In this section I turn to 10 crystals that contain tin. Their minimum optical phonon frequency, formation energy, maximum zone-centre phonon frequency without LO shift and mean nearest-neighbour distance, as listed below, come from calculations with SevenNet-l3i5 that I carried out in SevenNet 0.13.0.

| crystal | structure | min. optical phonon at Γ (cm⁻¹) | formation energy (eV/atom) | max. phonon at Γ, no LO shift (cm⁻¹) | mean nearest-neighbour distance (Å) |
|---|---|---|---|---|---|
| Si3SnO8 | C2 | 59.62 | −2.4138 | 1152.0 | 1.6564 |
| SrAl2SnO6 | R32 | −215.02 | −2.4299 | 779.8 | 1.9825 |
| TiSnPb2O6 | Amm2 | 42.85 | −1.8418 | 813.8 | 2.0433 |
| CuSnO3 | R32 | 70.00 | −1.0679 | 572.2 | 2.0525 |
| CaCuSnO4 | I4mm | −111.94 | −1.5444 | 650.1 | 2.0599 |
| Sc2SnPbO6 | Pmm2 | −220.45 | −2.0024 | 612.4 | 2.0809 |
| Ca2ZrSnO6 | I4/m | −169.88 | −2.6909 | 781.0 | 2.1556 |
| Sr2ZrSnO6 | P4/mbm | −86.24 | −2.7309 | 780.0 | 2.1970 |
| HfSn3S8 | I-42m | −32.09 | −0.4718 | 360.4 | 2.5185 |
| CdAuSn2 | P-6m2 | 19.36 | −0.0674 | 116.8 | 2.8817 |

- No crystal in the table exceeds CdAuSn2 in formation energy (−0.0674 eV/atom), and none falls below Sr2ZrSnO6 (−2.7309 eV/atom).
- There is a tendency, though not a strict one, for the maximum zone-centre phonon frequency without LO shift to decrease as the formation energy increases.
- I note an exception in Si3SnO8 and Sr2ZrSnO6. Although Si3SnO8 has a higher formation energy (−2.4138 eV/atom) than Sr2ZrSnO6 (−2.7309 eV/atom), its maximum zone-centre phonon frequency without LO shift of 1152.0 cm⁻¹ is higher than the 780.0 cm⁻¹ found for Sr2ZrSnO6.

I list imaginary phonon frequencies as negative numbers in the table. Any such value shows that the crystal, as given here, is not a stable structure.